**Results for crystals of space group P-4m2: density of states near the Fermi level and maximum atomic spin moment**

We calculated the density of states near the Fermi level and maximum atomic spin moment of 9 crystals of space group P-4m2 with LDA, using FLEUR MaX-R8.1. The results are collected in the table. Before these calculations, all structures were relaxed with PBE.

| crystal | DOS within 0.2 eV of the Fermi level (states/eV per atom) | max. spin moment of an atom (μB) |
|---|---|---|
| MnFeNi3Pd3 | 0.785 | 3.43 |
| Fe3Pd3Pt2 | 1.004 | 2.99 |
| Fe2Ni3Pt3 | 0.984 | 2.98 |
| Fe2Ni3Au3 | 1.329 | 2.93 |
| Fe3Ni3Pt2 | 1.077 | 2.78 |
| Fe2Co3Ni3 | 0.845 | 2.67 |
| Fe3Co3Pt2 | 1.100 | 2.65 |
| Mn3Fe3Pt2 | 1.872 | 2.55 |
| TiNbO4 | 0.755 | 0.40 |

The density of states near the Fermi level ranges from 0.755 states/eV per atom for TiNbO4 to 1.872 states/eV per atom for Mn3Fe3Pt2. Knowing the maximum atomic spin moment of a crystal in this table tells little about its density of states near the Fermi level.